## Data for films with (110) faces that contain arsenic: calculated band gap, electron affinity and ionisation energy

Listed here are 13 films with (110) faces that contain arsenic with their band gap, electron affinity and ionisation energy. These are calculated values, obtained with HSE06 in VASP, not measurements. All structures were first relaxed with r2SCAN. Only then were the listed properties calculated, with a different method.

| crystal | crystal structure | film | band gap (eV) | electron affinity (eV) | ionisation energy (eV) |
|---|---|---|---|---|---|
| TiRhAs(110) | half-Heusler | 10.3 Å | 0.5 | 3.79 | 4.34 |
| InAs(110) | zinc blende | 8.6 Å | 1.5 | 3.82 | 5.29 |
| ScAsO4(110) | I4_1/amd | 4.8 Å | 5.2 | 3.84 | 9.05 |
| In2SbAs(110) | I-42d | 11.2 Å | 1.2 | 3.86 | 5.04 |
| AlAs(110) | zinc blende | 8.0 Å | 1.9 | 3.95 | 5.85 |
| ZnSnAs2(110) | I-42d | 4.1 Å | 1.6 | 3.97 | 5.53 |
| TaAs(110) | I4_1md | 6.1 Å | 0.2 | 4.06 | 4.21 |
| CdGeAs2(110) | I-42d | 4.3 Å | 1.6 | 4.16 | 5.72 |
| Al7Sb2As5(110) | – | 14 Å, Sb at the surface | 1.0 | 4.21 | 5.20 |
| Al7As5P2(110) | – | 14 Å, P at the surface | 1.5 | 4.31 | 5.82 |
| BSi2As(110) | I-42d | 3.6 Å | 0.7 | 4.38 | 5.11 |
| Al7As5N2(110) | – | 14 Å, N at the surface | 0.6 | 4.50 | 5.05 |
| NiAsO4(110) | I4_1md | 13.2 Å | 1.3 | 7.34 | 8.61 |

The band gap and the ionisation energy tend to go together here. Where the band gap is larger, the ionisation energy is mostly higher as well. Compare ZnSnAs2(110) with NiAsO4(110): the band gap of ZnSnAs2(110) is larger (1.6 eV against 1.3 eV), while its ionisation energy is lower (5.53 eV against 8.61 eV). This runs against the tendency. The ionisation energy ranges from 4.21 eV for TaAs(110) to 9.05 eV for ScAsO4(110).